# Crystals of space group Amm2 that contain sulfur and their calculated maximum zone-centre phonon frequency without LO shift, lattice parameter b and minimum optical phonon frequency

Listed below are the maximum zone-centre phonon frequency without LO shift, lattice parameter b and minimum optical phonon frequency of 7 crystals of space group Amm2 that contain sulfur. The values were calculated with LAMMPS at the Stillinger-Weber level.

```
crystal       max. phonon at Γ, no LO shift (cm⁻¹)  b (Å)  min. optical phonon at Γ (cm⁻¹)
ZnHg3S4                                        416  8.122                             53.6
CdHg3SeS3                                      351  8.336                             58.0
Hg4TeSe2S                                      324  8.667                             43.0
ZnHg3TeSe2S                                    393  8.532                             44.0
Zn4TeSe2S                                      414  8.099                             79.1
Zn2Cd2TeSeS2                                   420  8.255                             75.1
Zn3CdSeS3                                      449  7.866                             88.7
```

In most cases, the lattice parameter b is smaller where the minimum optical phonon frequency is higher. This tendency is not followed by CdHg3SeS3 and ZnHg3S4. Although the minimum optical phonon frequency of CdHg3SeS3 is higher (58.0 cm⁻¹ against 53.6 cm⁻¹), its lattice parameter b of 8.336 Å is larger than the 8.122 Å of ZnHg3S4.